This table holds density of states near the Fermi level and outward shift of the neighbours for 10 point defects in crystals that contain gallium, all calculated in GPAW at the PBE level.

```
crystal   crystal structure                                      defect  DOS within 0.4 eV of the Fermi level (states/eV per atom)  mean outward shift of neighbours (Å)
GaInSbAs                R3m         As-on-Sb antisite, cell of 28 atoms                                                      0.108                                  -0.1
BaGa4Cu3             P4/mmm  Cu vacancy (8-fold site), cell of 31 atoms                                                      0.459                                  -0.1
YGa5Co               P4/mmm                Co vacancy, cell of 27 atoms                                                      0.390                                   0.0
Sc2GaBi3              P-6m2  Bi vacancy (7-fold site), cell of 23 atoms                                                      0.598                                   0.0
GaRu              CsCl type                Ru vacancy, cell of 31 atoms                                                      0.786                                   0.0
TiZnGa2              P4/mmm         Zn-on-Ti antisite, cell of 32 atoms                                                      0.400                                   0.0
Hf5Ga3             P6_3/mcm         Hf-on-Ga antisite, cell of 32 atoms                                                      0.776                                   0.0
GaIn2Te3               Immm         Te-on-In antisite, cell of 30 atoms                                                      0.429                                   0.1
YGa2                 P6/mmm          Ga-on-Y antisite, cell of 24 atoms                                                      0.464                                   0.1
Ga4C                   R-3m   C vacancy (4-fold site), cell of 29 atoms                                                      0.268                                   1.1
```

Of all entries, the Ru vacancy in GaRu shows the highest density of states near the Fermi level (0.786 states/eV per atom) and the As-on-Sb antisite in GaInSbAs the lowest (0.108 states/eV per atom). In this set, density of states near the Fermi level does not follow outward shift of the neighbours in any clear way.